**Computed defect formation energy and maximum atomic spin moment across point defects in crystals that contain sulfur**

Below are 7 point defects in crystals that contain sulfur with their defect formation energy and maximum atomic spin moment, as calculated using GPAW 26.7.0 with PBE+D3(BJ).

| crystal | crystal structure | defect | defect formation energy (eV) | max. spin moment of an atom (μB) |
|---|---|---|---|---|
| VCrS4 | P-6m2 | Cr-on-V antisite, cell of 24 atoms | 0.47 | 0.241 |
| SbSBr | Pnma | S-on-Br antisite, cell of 24 atoms | 1.87 | 0.195 |
| AlPS4 | P222 | P vacancy (site 2 of 2), cell of 23 atoms | 4.17 | 0.097 |
| NbS2Cl2 | C2/m | Nb interstitial, cell of 31 atoms | 0.15 | 0.620 |
| WMoSe3S | P3m1 | Se-on-W antisite, −2% biaxial strain in the (0001) plane, cell of 24 atoms | 5.73 | 0.033 |
| ZnCdP2S6 | C2 | P vacancy, cell of 29 atoms | 2.68 | 0.319 |
| W4Se5S3 | P3m1 | Se-on-W antisite (site 3 of 4), cell of 36 atoms | 4.95 | 0.024 |

Of all entries, the Se-on-W antisite in WMoSe3S has the highest defect formation energy at 5.73 eV, while the Nb interstitial in NbS2Cl2 has the lowest at 0.15 eV. By and large, defect formation energy decreases as maximum atomic spin moment increases across these crystals. Against the tendency, the Se-on-W antisite in WMoSe3S shows a larger maximum atomic spin moment than the Se-on-W antisite in W4Se5S3 (0.033 μB vs. 0.024 μB), while its defect formation energy is higher (5.73 eV vs. 4.95 eV).

For these neutral defects, the energies assume exchange of atoms with the pure elements.